Listed here are 11 crystals of space group Imm2 with their mean nearest-neighbour distance and density, calculated with PET-OMat-S+D3(BJ) in UPET. The mean atomic mass needs no calculation. It follows from the formula.

| crystal | mean atomic mass (u) | mean nearest-neighbour distance (Å) | density (g/cm³) |
|---|---|---|---|
| GaB3P2N2 | 24 | 1.7033 | 2.86 |
| AlIn2P3 | 58 | 2.4189 | 4.10 |
| WMo3S8 | 61 | 2.3994 | 5.75 |
| NaNO2 | 17 | 1.5665 | 2.17 |
| BaCaZr2O6 | 46 | 2.1763 | 5.40 |
| AlIn2As3 | 80 | 2.5168 | 5.04 |
| AlIn2Sb3 | 104 | 2.7209 | 5.23 |
| Sc2Al2GaSb5 | 82 | 2.6922 | 4.39 |
| ZrHfTi2O8 | 41 | 1.9767 | 5.89 |
| AlGa2P3 | 43 | 2.3566 | 3.55 |
| MoSeS | 69 | 2.4377 | 6.17 |

The mean nearest-neighbour distance ranges from 1.5665 Å for NaNO2 to 2.7209 Å for AlIn2Sb3. Crystals with a larger mean nearest-neighbour distance mostly have a higher mean atomic mass as well.

AlIn2P3 and WMo3S8 go against this tendency. The mean nearest-neighbour distance of AlIn2P3 is larger (2.4189 Å against 2.3994 Å), yet its mean atomic mass is lower (58 u against 61 u). Replacing one element by the next in its group raises the mean nearest-neighbour distance each time: AlIn2P3 2.4189 Å, AlIn2As3 2.5168 Å, AlIn2Sb3 2.7209 Å.

Calculations of this kind do not establish that all these crystals can be made. Some of them exist only on paper.